Results for crystals with the rock-salt structure that contain hydrogen: density and lattice parameter a

This table holds calculated values of the density and lattice parameter a for 7 crystals with the rock-salt structure that contain hydrogen, obtained with LDA in VASP 6.6.1. The mean atomic mass is given by the formula and is not a calculated result.

| crystal | mean atomic mass (u) | density (g/cm³) | a (Å) |
|---|---|---|---|
| LiH | 3.97 | 0.89 | 3.90 |
| NaH | 12.00 | 1.54 | 4.69 |
| TiH | 24.44 | 4.71 | 4.10 |
| VH | 25.98 | 5.97 | 3.87 |
| NiH | 29.85 | 8.25 | 3.64 |
| CoH | 29.97 | 8.46 | 3.61 |
| CsH | 66.96 | 3.89 | 6.11 |

The density is highest for CoH, at 8.46 g/cm³, and lowest for LiH, at 0.89 g/cm³. On the whole, the density falls as the lattice parameter a rises, with some exceptions. CsH and LiH go against this tendency: CsH has the larger lattice parameter a (6.11 Å against 3.90 Å), yet its density is higher (3.89 g/cm³ against 0.89 g/cm³). Although LiH and VH share almost the same lattice parameter a (3.90 Å and 3.87 Å), their density is clearly different, 0.89 g/cm³ and 5.97 g/cm³.